The table below covers 10 crystals of three elements. Its columns give the maximum atomic spin moment and formation energy. None of these values was measured. They come from PBE calculations in CP2K. The mean atomic mass is listed for comparison. It is worked out from the formula alone.

| crystal | max. spin moment of an atom (μB) | mean atomic mass (u) | formation energy (eV/atom) |
|---|---|---|---|
| NbMnGe4 (C2/m) | 2.58 | 73.06 | -0.0450 |
| Zr2TiAl (R-3m) | 1.61 | 64.32 | -0.1844 |
| AlFe2W (I4/mmm) | 1.29 | 80.63 | -0.1871 |
| LaCrGe3 (P6_3/mmc) | 2.07 | 81.76 | -0.4061 |
| Mn4TeSe3 (Pmm2) | 4.51 | 73.03 | -0.5161 |
| VIr3O8 (C2/m) | 0.00 | 62.97 | -1.1921 |
| Cr2CoO4 (spinel) | 3.14 | 32.42 | -1.7543 |
| Mn2AlO4 (I4_1/amd) | 4.33 | 28.69 | -2.0754 |
| Ti2NbO6 (C222) | 0.39 | 31.63 | -2.7583 |
| Hf3VO8 (Amm2) | 1.17 | 59.53 | -3.1738 |

The formation energy spans a range from -3.1738 eV/atom for Hf3VO8 to -0.0450 eV/atom for NbMnGe4. Compare the formation energy with the mean atomic mass. On the whole, a higher formation energy comes with a higher mean atomic mass. Compare NbMnGe4 with LaCrGe3. The formation energy is -0.0450 eV/atom for NbMnGe4 and -0.4061 eV/atom for LaCrGe3. By the tendency, you would expect the opposite of what we find: the mean atomic mass of NbMnGe4 is lower, 73.06 u against 81.76 u. The mean formation energy is -2.1908 eV/atom for the 5 crystals that contain oxygen. It is -0.2677 eV/atom for all the others.